The table below lists the density, formation energy and mean nearest-neighbour distance of 10 crystals that contain lead, calculated with MACE-MPA-0 in MACE 0.3.16. The mean atomic mass is obtained from the composition and does not depend on the calculations.

| crystal | structure | density (g/cm³) | formation energy (eV/atom) | mean atomic mass (u) | mean nearest-neighbour distance (Å) |
|---|---|---|---|---|---|
| CoCuRePb | F-43m | 14.23 | 0.78 | 129.0 | 2.6942 |
| Sn2Pb4P2O13 | Imm2 | 8.17 | -1.62 | 63.6 | 1.9342 |
| SrZrOsPbO6 | I-4 | 8.15 | -2.25 | 67.2 | 2.1572 |
| Pb5Se4S | I4/mmm | 7.75 | -0.57 | 138.4 | 3.0616 |
| GeSnPb3 | Cm | 7.29 | 0.25 | 162.6 | 2.8325 |
| SrTiSnPbO6 | F-43m | 7.05 | -2.41 | 55.7 | 2.1547 |
| KBaNbPbO6 | F-43m | 6.35 | -2.23 | 57.3 | 2.2282 |
| PbCO3 | Pnma | 6.18 | -1.58 | 53.4 | 1.5654 |
| SrPbP | P-6m2 | 6.10 | -0.42 | 108.6 | 3.0471 |
| Si8GePb3 | Cm | 5.08 | 0.28 | 76.6 | 2.4496 |

As a rule, the crystals whose mean atomic mass is higher are also those whose formation energy is higher. The tendency is not without exceptions. Not every pair follows the trend, however. SrZrOsPbO6 has a higher mean atomic mass than PbCO3, with 67.2 u compared with 53.4 u, but its formation energy of -2.25 eV/atom is lower than the -1.58 eV/atom of PbCO3.

At the two ends of the range in formation energy are SrTiSnPbO6, with -2.41 eV/atom, and CoCuRePb, with 0.78 eV/atom. The 5 crystals that contain oxygen have a mean formation energy of -2.02 eV/atom, compared with 0.06 eV/atom for the remaining ones. Whether all of these crystals can actually be prepared is not determined by the calculations, and several of them exist only on paper.